### Single layers: work function, density of states near the Fermi level and mean nearest-neighbour distance

Calculations with AM05 in SIESTA 5.4.2 give the work function, density of states near the Fermi level and mean nearest-neighbour distance of 8 single layers, collected in the table below.

```
crystal     work function (eV)  DOS within 0.2 eV of the Fermi level (states/eV per atom)  mean nearest-neighbour distance (Å)
Zr2HfPtTe8                 4.6                                                      0.360                                2.811
NbTe2                      5.0                                                      1.074                                2.807
TiClO                      5.0                                                      0.497                                2.133
TaSe2                      5.5                                                      0.806                                2.604
ReTe2                      3.7                                                      0.793                                2.703
ZrSnSe4                    5.9                                                      0.216                                2.708
Ta2GeO2                    5.0                                                      0.525                                2.063
NbS2                       6.1                                                      0.853                                2.469
```

NbTe2 tops the list for density of states near the Fermi level with 1.074 states/eV per atom, while ZrSnSe4 comes last with 0.216 states/eV per atom. Set side by side, the work functions and densities of states near the Fermi level in the table do not follow each other in any obvious way.